The following table gives 6 crystals of space group P6_3/mcm that contain germanium together with their density, formation energy and lattice parameter a, as obtained from r2SCAN calculations run in the unnamed plane-wave code. The mean atomic mass was not obtained from the calculations but simply worked out from each formula.

\begin{tabular}{lrrrr}
\hline
crystal & density (g/cm³) & formation energy (eV/atom) & a (Å) & mean atomic mass (u) \\
\hline
W5Ge3 & 15.49 & 0.342 & 7.3859 & 142 \\
Mo5Ge3 & 9.52 & 0.005 & 7.4107 & 87 \\
Ta5Ge3 & 14.04 & -0.312 & 7.6071 & 140 \\
Hf5Ge3 & 12.16 & -0.734 & 7.9558 & 139 \\
Ti5Ge3 & 5.92 & -0.758 & 7.5468 & 57 \\
Y5Si3Ge & 4.71 & -0.760 & 8.7580 & 67 \\
\hline
\end{tabular}

Crystals with a higher formation energy tend to have a smaller lattice parameter a, although the trend is not strict. Ta5Ge3 and Ti5Ge3 are an example that does not fit. Although the formation energy of Ta5Ge3 is higher (−0.312 eV/atom, versus −0.758 eV/atom for Ti5Ge3), its lattice parameter a is larger (7.6071 Å, versus 7.5468 Å). Y5Si3Ge stands out with the largest lattice parameter a in the table (8.7580 Å), while the smallest lattice parameter a belongs to W5Ge3 (7.3859 Å).